Films with (11-20) faces and their work function and density of states near the Fermi level

For 9 films with (11-20) faces, the table gives work function and density of states near the Fermi level. The values come from r2SCAN calculations run in the unnamed code.

```
crystal,crystal structure,film,work function (eV),DOS within 0.2 eV of the Fermi level (states/eV per atom)
NbN(11-20),WC type,5.8 Å,4.089,0.58
HfVN2(11-20),P-6m2,8.8 Å,3.925,0.47
TiV2C2(11-20),R-3m,8.8 Å,3.494,0.57
TiSe(11-20),NiAs type,6.7 Å,4.024,0.66
Au2PtIr(11-20),P-6m2,6.9 Å,5.046,0.88
Al3Ag(11-20),–,"10 Å, Ag at the surface",4.165,0.41
NbWSi2C4(11-20),P3m1,7.8 Å,4.184,0.23
SrPt2Si(11-20),P6_222,10.3 Å,3.688,0.30
TaMoCN(11-20),P-6m2,5.4 Å,3.946,0.27
```

In this table, density of states near the Fermi level and work function show no clear relation. Of all entries, Au2PtIr(11-20) has the highest density of states near the Fermi level (0.88 states/eV per atom) and NbWSi2C4(11-20) the lowest (0.23 states/eV per atom).